## Maximum gap near the Fermi level and defect formation energy of point defects in crystals that contain selenium

Here are 6 point defects in crystals that contain selenium with their maximum gap near the Fermi level and defect formation energy. Every value comes from a PBE+D3(BJ) calculation in VASP.

| crystal | crystal structure | defect | max. gap near the Fermi level (eV) | defect formation energy (eV) |
|---|---|---|---|---|
| WSe2 | P6_3/mmc | O interstitial, cell of 25 atoms | 0.776 | -0.061 |
| W2Mo2SeS7 | Cm | S vacancy (site 1 of 7), cell of 23 atoms | 0.499 | 3.385 |
| GaSe | R3m | Ga-on-Se antisite (site 1 of 2), cell of 28 atoms | 0.758 | 1.915 |
| Sn4SeS7 | Cm | Sn vacancy (site 3 of 4), cell of 23 atoms | 0.786 | 3.459 |
| Sn2Se3S | P3m1 | Se-on-Sn antisite (next to 6 Se), cell of 24 atoms | 0.598 | 1.529 |
| HfSn3SeS7 | P3m1 | S vacancy (site 3 of 7), cell of 35 atoms | 0.663 | 1.691 |

Knowing the defect formation energy here tells you little about the maximum gap near the Fermi level. These are neutral defects. The energies assume that atoms are exchanged with the pure elements.